Calculations with PBEsol in VASP 6.6.1 provide the Debye temperature and Poisson's ratio of 16 crystals of space group P4/mmm, which are set out in the table below.

```json
[
  {"crystal": "CdPb", "elastic Debye temperature (K)": 108.6, "Poisson's ratio": 0.41},
  {"crystal": "YScAg2", "elastic Debye temperature (K)": 250.8, "Poisson's ratio": 0.34},
  {"crystal": "NbMo2", "elastic Debye temperature (K)": 422.6, "Poisson's ratio": 0.32},
  {"crystal": "Li4PbSe2I2", "elastic Debye temperature (K)": 176.2, "Poisson's ratio": 0.31},
  {"crystal": "K4TeSe", "elastic Debye temperature (K)": 170.3, "Poisson's ratio": 0.29},
  {"crystal": "La2SbAs", "elastic Debye temperature (K)": 249.1, "Poisson's ratio": 0.26},
  {"crystal": "CsGeI2Br", "elastic Debye temperature (K)": 165.1, "Poisson's ratio": 0.26},
  {"crystal": "K2PtCl4", "elastic Debye temperature (K)": 167.3, "Poisson's ratio": 0.26},
  {"crystal": "CsZn4AsP2", "elastic Debye temperature (K)": 265.2, "Poisson's ratio": 0.24},
  {"crystal": "ZrZn2Ga", "elastic Debye temperature (K)": 410.1, "Poisson's ratio": 0.23},
  {"crystal": "Li2HI", "elastic Debye temperature (K)": 283.0, "Poisson's ratio": 0.22},
  {"crystal": "Sc2AlInN4", "elastic Debye temperature (K)": 749.4, "Poisson's ratio": 0.22},
  {"crystal": "Ca3MgO4", "elastic Debye temperature (K)": 701.1, "Poisson's ratio": 0.22},
  {"crystal": "ZrNbC2", "elastic Debye temperature (K)": 752.4, "Poisson's ratio": 0.21},
  {"crystal": "ZrTiCN", "elastic Debye temperature (K)": 809.2, "Poisson's ratio": 0.21},
  {"crystal": "Sr2CaBiN", "elastic Debye temperature (K)": 304.1, "Poisson's ratio": 0.17}
]
```

As a rough tendency, rather than a strict rule, the Poisson's ratio is lower for those crystals whose Debye temperature is higher. An exception can be seen in YScAg2 compared with CsGeI2Br, since YScAg2 has a higher Debye temperature (250.8 K as opposed to 165.1 K) but a higher Poisson's ratio (0.34 as opposed to 0.26). The 3 crystals that contain nitrogen have a mean Poisson's ratio of 0.20, while the remaining ones have a mean of 0.27.